Here are 17 crystals that contain arsenic, each with its transverse speed of sound and estimated Vickers hardness as calculated using PET-MAD-S 1.6 in UPET 0.3.1.

| crystal | transverse speed of sound (km/s) | estimated Vickers hardness (GPa) |
|---|---|---|
| Ga2In4As3P3 (Cm) | 2.569 | 5.03 |
| In5AsP4 (R3m) | 2.403 | 4.27 |
| Al2InAsP2 (Cm) | 3.223 | 5.79 |
| Al8Sb4AsP3 (I-4m2) | 3.104 | 5.24 |
| GaIn2Sb2As (Cm) | 2.140 | 3.87 |
| Al5Ga3Sb4As4 (Pm) | 2.712 | 5.00 |
| Al3InSb2AsP (Pmm2) | 2.677 | 4.59 |
| Al6As5P (Pm) | 3.426 | 6.18 |
| Al3AsPN (Imm2) | 4.306 | 9.07 |
| Ga4Sb2AsP (Pm) | 2.687 | 5.70 |
| Al3SbAs2 (I-4m2) | 2.997 | 5.29 |
| Al3In3Sb5As (P3m1) | 2.209 | 3.65 |
| Al2Ga2SbAs3 (Pmm2) | 2.827 | 5.55 |
| Ga2InSbAsP (Pmn2_1) | 2.500 | 4.95 |
| Ga2In2Sb3As (Pm) | 2.130 | 3.80 |
| Al5Ga2InSb2As6 (Pm) | 2.777 | 5.22 |
| Al3In2Sb2As3 (Cm) | 2.465 | 4.29 |

Al3AsPN has the highest transverse speed of sound in the table, 4.306 km/s, and Ga2In2Sb3As the lowest transverse speed of sound, 2.130 km/s. A higher estimated Vickers hardness tends to go with a higher transverse speed of sound in this table. The trend is not without exceptions. The estimated Vickers hardness of Ga4Sb2AsP is higher than that of Al8Sb4AsP3, 5.70 GPa compared with 5.24 GPa, but the transverse speed of sound of Ga4Sb2AsP is lower: 2.687 km/s against 3.104 km/s. Those 10 crystals that contain indium come out at 2.509 km/s for the mean transverse speed of sound, and the remaining crystals at 3.151 km/s.